We calculate the effective electron masses of 10 crystals that contain bismuth with PBE+D3 in CP2K, and the table below gives the results. The mean atomic mass does not come from the calculations: it follows from the formula.

```
crystal	electron mass (mₑ)	mean atomic mass (u)
Bi3SbTe3Se3 (Cm)	0.13	137
Bi3SbTe3Se2S (Cm)	0.17	132
Bi4TeSeS4 (Cm)	0.19	117
Bi2Sb2TeSe2S3 (Pm)	0.20	104
BiSbSe2Cl2 (P2_1/m)	0.32	93
BiSCl (Pnma)	0.45	92
ZnCdBi4S8 (I-4)	0.36	91
ZnBi2S4 (I-42d)	0.37	87
BiCl3 (P-31m)	0.75	79
Ga2InBiO6 (R-3)	0.75	56
```

Among the crystals that contain selenium, 5 in all, the mean effective electron mass is 0.20 mₑ. For the rest it is 0.54 mₑ. The mean atomic mass tends to fall as the effective electron mass rises: where the effective electron mass is larger, the mean atomic mass is mostly lower. BiSCl and ZnCdBi4S8 go against this tendency: BiSCl has the larger effective electron mass (0.45 mₑ against 0.36 mₑ), yet its mean atomic mass is higher, 92 u against 91 u.